# Computed effective hole mass and band gap for crystals of three elements

Below are calculated values for 11 crystals of three elements. The table gives the effective hole mass and band gap, computed with PBEsol in SIESTA 5.4.2. All structures come from an earlier relaxation with PBE.

```
crystal	structure	hole mass (mₑ)	band gap (eV)
YAl4N5	R-3m	0.43	0.298
TlReS4	I4_1/amd	0.77	0.741
HfPb4O6	R-3c	0.82	1.511
YNbO4	P-4m2	1.41	1.582
LuTaO4	P-4m2	1.48	1.999
Ge4Se5S3	C2	1.69	1.806
AgReS4	I4_1/amd	1.75	1.223
Y3NbO7	Cmcm	1.91	2.786
ZrTi3O8	P2/m	2.15	1.862
ZrGe3O8	P-4m2	2.95	1.932
LaTaO4	P-4m2	6.51	1.973
```

- The largest effective hole mass belongs to LaTaO4, at 6.51 mₑ. The smallest belongs to YAl4N5, at 0.43 mₑ.
- Crystals with a larger effective hole mass mostly have a larger band gap as well.
- Compare ZrTi3O8 with LuTaO4. The effective hole mass is 2.15 mₑ for ZrTi3O8 and 1.48 mₑ for LuTaO4. The band gap is 1.862 eV for ZrTi3O8 and 1.999 eV for LuTaO4, so it is smaller for the crystal with the larger effective hole mass.

With PBEsol, calculated band gaps usually come out smaller than measured ones.